# Films that contain iron compared by work function, maximum atomic spin moment and surface energy

The work function, maximum atomic spin moment and surface energy of 12 films that contain iron were calculated with PBEsol in Quantum ESPRESSO 7.5 and are gathered in the table that follows.

```
crystal         crystal structure    film  work function (eV)  max. spin moment of an atom (μB)  surface energy (J/m²)
FePd3(111)             Cu3Au type   4.4 Å                5.14                              3.32                  1.758
FeCo(010)                    Cmmm  15.9 Å                5.07                              2.82                  2.630
MnFeB2(010)                Pmc2_1   8.1 Å                4.92                              2.00                  3.501
FeNiPt(11-20)                P3m1   6.6 Å                4.75                              3.01                  2.358
MnFeCo2(110)                 P4mm   5.1 Å                4.68                              3.47                  2.992
Fe2CoNi(100)                I-4m2   5.2 Å                4.66                              2.87                  2.779
FeGe(10-10)                P6/mmm   7.1 Å                4.60                              2.18                  1.601
FeCoB(110)                   Fmmm   3.6 Å                4.50                              2.37                  2.966
CrFeTe2(11-20)              P-3m1   6.0 Å                4.43                              3.00                  0.944
KFe2As2(101)               I4/mmm   3.6 Å                4.33                              2.08                  0.995
LiFeO2(11-20)                R-3m   8.4 Å                4.29                              3.14                  1.255
KFeCl3(001)                  Pnma  21.3 Å                4.04                              3.42                  0.250
```

The work function ranges from 4.04 eV for KFeCl3(001) to 5.14 eV for FePd3(111). Crystals with a larger work function tend to have a higher surface energy as well, though the trend is not strict. Compare FePd3(111) with MnFeCo2(110). The former has the larger work function, 5.14 eV against 4.68 eV, but its surface energy is lower, 1.758 J/m² against 2.992 J/m².